Calculated density, lattice parameter a and lattice parameter b of crystals of space group Cmc2_1 that contain oxygen

For 6 crystals of space group Cmc2_1 that contain oxygen, we calculated the density, lattice parameter a and lattice parameter b with PBEsol, using ABINIT 10.8.3, and the results are collected in the table below. The column for mean atomic mass is derived from each formula and does not depend on the calculations.

| crystal | density (g/cm³) | a (Å) | b (Å) | mean atomic mass (u) |
|---|---|---|---|---|
| Si2N2O | 2.78 | 8.91 | 5.52 | 20.0 |
| Na2SiO3 | 2.63 | 10.53 | 6.09 | 20.3 |
| Na2VO3 | 2.88 | 10.88 | 6.29 | 24.2 |
| Na2GeO3 | 3.32 | 10.86 | 6.25 | 27.8 |
| Ti2N2O | 2.86 | 10.00 | 5.98 | 27.9 |
| Ge2N2O | 4.53 | 9.34 | 5.79 | 37.9 |

Without a single exception, the order of the crystals by lattice parameter b matches their order by lattice parameter a. The mean lattice parameter a is 10.76 Å among the 3 crystals that contain sodium and 9.42 Å among the rest. The values of the lattice parameter a span from 8.91 Å, found for Si2N2O, to 10.88 Å, found for Na2VO3.